### Calculated volumes per atom of crystals of space group P4/mmm

The table that follows gathers 11 crystals of space group P4/mmm together with their volumes per atom. The values are not measured but calculated, with PBEsol as implemented in CP2K. The mean atomic mass is derived from the formula of each crystal and not from the calculations.

```
crystal      volume per atom (Å³)  mean atomic mass (u)
Al6Co3PtRu2                12.491                    61
Ba2NbSnO6                  14.780                    58
RbHf2InO6                  14.837                    65
HgPbTe2                    31.325                   166
Y2Ga8Co                    17.505                    72
LuInN2                     13.049                    79
HfPbSO2                    17.064                    90
VGaPb2O6                   11.937                    63
HgPd                       17.233                   154
ReMo3                      15.147                   119
LaTi2CuO6                  11.489                    39
```

A larger volume per atom goes, in most cases, with a higher mean atomic mass. I note an exception in Y2Ga8Co and ReMo3. Although Y2Ga8Co has a larger volume per atom (17.505 Å³) than ReMo3 (15.147 Å³), its mean atomic mass of 72 u is lower than the 119 u found for ReMo3. I find another exception in Ba2NbSnO6 and VGaPb2O6. With a volume per atom of 14.780 Å³, Ba2NbSnO6 exceeds VGaPb2O6 (11.937 Å³), but the mean atomic mass of Ba2NbSnO6, 58 u, is lower than the 63 u found for VGaPb2O6. Y2Ga8Co and HgPd have nearly the same volume per atom, 17.505 Å³ and 17.233 Å³, but clearly different mean atomic masses: 72 u and 154 u.